# Results for crystals of space group P4_2/mnm that contain sulfur: lattice parameter a, band gap and formation energy

This table summarises the lattice parameter a, band gap and formation energy of 7 crystals of space group P4_2/mnm that contain sulfur. Each value comes from an r2SCAN calculation run in VASP.

| crystal | a (Å) | band gap (eV) | formation energy (eV/atom) |
|---|---|---|---|
| MgS | 6.809 | 4.080 | -1.634 |
| BeS | 5.913 | 3.764 | -1.169 |
| ZnS | 6.543 | 2.864 | -0.932 |
| CdS | 7.134 | 1.710 | -0.759 |
| WS2 | 5.837 | 0.000 | -0.471 |
| HgS | 7.212 | 0.000 | -0.163 |
| Fe2TeS6 | 5.698 | 0.000 | -0.061 |

Sorting by formation energy does not bring the lattice parameter a into any recognisable order. Along ZnS 6.543 Å, CdS 7.134 Å, HgS 7.212 Å, one element moves down its group and the lattice parameter a grows at each step. HgS tops the table for lattice parameter a with 7.212 Å, while Fe2TeS6 comes last with 5.698 Å.